### Mean nearest-neighbour distance and ionisation energy across films with (110) faces

Here are mean nearest-neighbour distance and ionisation energy for 13 films with (110) faces. None of these are measured. They were calculated with HSE06 in the unnamed plane-wave code.

| crystal | crystal structure | film | mean nearest-neighbour distance (Å) | ionisation energy (eV) |
|---|---|---|---|---|
| Ga2GeTe(110) | I-42d | 16.8 Å | 2.5165 | 4.926 |
| Cs4TlCl5(110) | I4 | 7.6 Å | 3.3021 | 5.688 |
| Mg2SbN3(110) | Cmc2_1 | 5.1 Å | 1.9552 | 5.827 |
| ZnBeTe2(110) | I-42d | 6.2 Å | 2.4391 | 5.881 |
| YTaO4(110) | C2/c | 9.5 Å | 1.9490 | 6.234 |
| CuBSe2(110) | I-42d | 3.7 Å | 2.0461 | 6.378 |
| LaTaO4(110) | Cmc2_1 | 11.4 Å | 1.9828 | 6.664 |
| HfO2(110) | Pca2_1 | 7.2 Å | 2.0157 | 6.729 |
| ZrO2(110) | P2_1/c | 7.3 Å | 2.0142 | 7.042 |
| Bi2SeO6(110) | Ccce | 5.3 Å | 1.8534 | 7.151 |
| NbBiO4(110) | Cmc2_1 | 11.3 Å | 1.9655 | 7.317 |
| Mn2As2O7(110) | C2/m | 5.2 Å | 1.7536 | 7.524 |
| Ca2Ge3O8(110) | C2/m | 10.3 Å | 1.8698 | 7.686 |

Compare mean nearest-neighbour distance and ionisation energy. In most cases, the crystal with the larger mean nearest-neighbour distance has the lower ionisation energy. The tendency does not hold for HfO2(110) and Mg2SbN3(110). The mean nearest-neighbour distance is 2.0157 Å for HfO2(110) and 1.9552 Å for Mg2SbN3(110). The ionisation energy is 6.729 eV for HfO2(110) and 5.827 eV for Mg2SbN3(110), so higher for HfO2(110). The largest mean nearest-neighbour distance in the table belongs to Cs4TlCl5(110). The smallest belongs to Mn2As2O7(110).